The band gaps given here for 10 crystals that contain selenium came from SCAN calculations run in VASP. Before these calculations, all structures were relaxed with PBEsol. The column of mean atomic mass was derived from the chemical formula alone and was not calculated.

| crystal | structure | band gap (eV) | mean atomic mass (u) |
|---|---|---|---|
| MgPb2Se2S | Immm | 0.90 | 104.8 |
| CdSe2 | Pa-3 | 1.02 | 90.1 |
| Ge2SeS | P4/mmm | 0.00 | 64.1 |
| Li2H2SeO5 | P2_1 | 4.66 | 17.5 |
| MgAl2Se2S2 | I4_1md | 2.23 | 42.9 |
| ZnPbSeS | P4/mmm | 0.00 | 95.9 |
| Ba2Sn2Te3Se3 | Cm | 0.00 | 113.2 |
| Mg7Se2S5 | I-4m2 | 3.58 | 34.9 |
| SnSe2 | rutile | 0.00 | 92.2 |
| TaVSe5 | Pm | 0.00 | 89.5 |

Where the band gap was larger, the mean atomic mass was mostly lower. An example that did not follow was MgPb2Se2S against Ge2SeS. The band gap was 0.90 eV for MgPb2Se2S and 0.00 eV for Ge2SeS, yet the mean atomic mass of MgPb2Se2S (104.8 u) was higher than that of Ge2SeS (64.1 u).